# Maximum gap near the Fermi level and maximum atomic spin moment for a set of point defects in crystals that contain oxygen

The maximum gap near the Fermi level and maximum atomic spin moment of 15 point defects in crystals that contain oxygen are listed below. They were computed with SIESTA 5.4.2, using vdW-DF-cx. The crystal structures had been relaxed with PBEsol before these calculations.

| crystal | crystal structure | defect | max. gap near the Fermi level (eV) | max. spin moment of an atom (μB) |
|---|---|---|---|---|
| Na2TaNbO6 | R3 | Hf-doped, cell of 40 atoms | 4.1 | 0.11 |
| CaCdC2O6 | R-3 | B-doped, cell of 40 atoms | 3.5 | 0.20 |
| Ba2ZrO4 | I4/mmm | Sb-doped, cell of 35 atoms | 2.5 | 0.25 |
| LaYO3 | P3m1 | Zr-doped, cell of 30 atoms | 3.2 | 0.30 |
| CaSO4 | Pmn2_1 | Ca vacancy, cell of 23 atoms | 6.1 | 0.33 |
| SnSiO4 | Cmmm | B-doped, cell of 24 atoms | 1.6 | 0.33 |
| LaYTa2O8 | P2 | Ta interstitial, cell of 25 atoms | 2.3 | 0.38 |
| Al2O3 | R-3c | As-doped, cell of 40 atoms | 2.4 | 0.55 |
| WO3 | P2_1/c | 8.33% N | 0.4 | 0.62 |
| NaLiNb2O6 | R3 | N-doped, cell of 40 atoms | 1.8 | 0.65 |
| TiSiO4 | P2/c | 12.5% N | 0.9 | 0.66 |
| Zr3HfO8 | P-4m2 | Nb-doped, cell of 48 atoms | 3.4 | 0.74 |
| MgCdSn2O6 | R3 | V-doped, cell of 40 atoms | 1.9 | 0.84 |
| NiO | R-3m | O vacancy, cell of 27 atoms | 0.4 | 1.27 |
| ZnCr2O4 | spinel | N-doped, cell of 28 atoms | 0.4 | 2.79 |

The table shows an inverse link. A larger maximum gap near the Fermi level mostly comes with a smaller maximum atomic spin moment. Nb-doped Zr3HfO8 does not fit the pattern when set beside B-doped SnSiO4. Its maximum gap near the Fermi level is larger (3.4 eV against 1.6 eV). Its maximum atomic spin moment is larger (0.74 μB against 0.33 μB). The same holds for V-doped MgCdSn2O6 and WO3 with 8.33% N. The maximum gap near the Fermi level of V-doped MgCdSn2O6 is 1.9 eV, and that of WO3 with 8.33% N is 0.4 eV. So V-doped MgCdSn2O6 has the larger maximum gap near the Fermi level. But the maximum atomic spin moment of V-doped MgCdSn2O6 is larger, with 0.84 μB against 0.62 μB.